Crystals of space group P2_1/m that contain silicon: lattice parameter b and density

We begin with a table of 13 crystals of space group P2_1/m that contain silicon and their lattice parameter b and density. The values come from calculations with PBE, carried out in CP2K 2026.2. We should keep in mind that the mean atomic mass is taken from the formula. It is not a calculated result.

```
crystal     mean atomic mass (u)  b (Å)  density (g/cm³)
Si2GeN4                    26.40  2.988              3.9
TiTaSi4                    56.86  3.583              6.4
NiPdSi2                    55.32  3.431              6.7
Ni2SiGe                    54.53  3.422              6.9
VCo2PdSi2                  55.23  3.592              7.4
ZrHfSi2                    81.47  3.792              7.8
CoNi2IrSi4                 60.11  3.317              7.8
Ti2NiPtSi2                 67.61  3.743              8.0
Ti2Ni2PtSi                 72.71  3.537              8.6
VCo2PtSi2                  70.01  3.673              9.4
PdPtSiGe                  100.55  3.632             10.3
CoPt3Si4                   94.56  3.550             10.9
PdPt2Si                   131.17  3.516             13.2
```

Among the crystals in the table, PdPt2Si has the highest density (13.2 g/cm³), and Si2GeN4 has the lowest density (3.9 g/cm³). If we compare the density with the mean atomic mass, we see a general tendency for a higher density to come with a higher mean atomic mass. We should not read too much into this tendency. For Ni2SiGe the density is 6.9 g/cm³ and for TiTaSi4 it is 6.4 g/cm³, so Ni2SiGe has the higher density. Its mean atomic mass, however, is lower, at 54.53 u against 56.86 u. TiTaSi4 is less dense than Ni2SiGe even though its atoms are heavier. The explanation lies in the volume per atom, which is 14.77 Å³ for TiTaSi4 and 13.12 Å³ for Ni2SiGe. Density is the mean atomic mass divided by this volume, so the extra room more than offsets the extra mass. The tendency does not hold for VCo2PtSi2 and ZrHfSi2 either. Of the two, VCo2PtSi2 has the higher density, 9.4 g/cm³ against 7.8 g/cm³ for ZrHfSi2, while its mean atomic mass, 70.01 u, is lower than the 81.47 u found for ZrHfSi2. Although the atoms of ZrHfSi2 are heavier, it is the less dense of the two. They take up more room, 17.42 Å³ per atom against 12.33 Å³ for VCo2PtSi2, and since density is the mean atomic mass divided by the volume per atom, this explains the difference.